This table gives the density, volume per atom and formation energy of 14 crystals of three elements. Every value was computed with r2SCAN using VASP.

| crystal | structure | density (g/cm³) | volume per atom (Å³) | formation energy (eV/atom) |
|---|---|---|---|---|
| Mg5ZnO6 | C2/m | 4.2 | 9.322 | -2.79 |
| LiCu3O2 | Pn-3m | 6.0 | 10.509 | -0.46 |
| LiScF4 | R-3m | 3.2 | 11.001 | -3.80 |
| ScIn2N3 | P-3m1 | 7.1 | 12.273 | -0.69 |
| Al4AsN3 | P-43m | 3.6 | 12.982 | -1.01 |
| HfWO5 | C2/m | 7.5 | 14.083 | -2.95 |
| ScSbO3 | R3m | 4.8 | 14.857 | -2.62 |
| Li4IN | R-3m | 3.0 | 15.511 | -0.80 |
| Pb2OF2 | Cmmm | 8.7 | 17.796 | -1.89 |
| Ga3As2N | Cmc2_1 | 5.7 | 18.171 | -0.40 |
| Ge3C2S2 | P3 | 3.7 | 19.498 | 0.39 |
| MgCuSn | half-Heusler | 5.8 | 19.635 | -0.19 |
| Au12Bi3Sb | Fmm2 | 15.5 | 20.836 | 0.05 |
| MgSiSb2 | R3m | 4.0 | 30.863 | 0.03 |

Sorted by volume per atom, the crystals fall in no recognizable order of density. The density follows from two quantities: mean atomic mass and volume per atom. Dividing the first (in u) by the second (in Å³) and multiplying by 1.6605 yields g/cm³. Au12Bi3Sb has the highest density in the table, at 15.5 g/cm³, and Li4IN the lowest, at 3.0 g/cm³.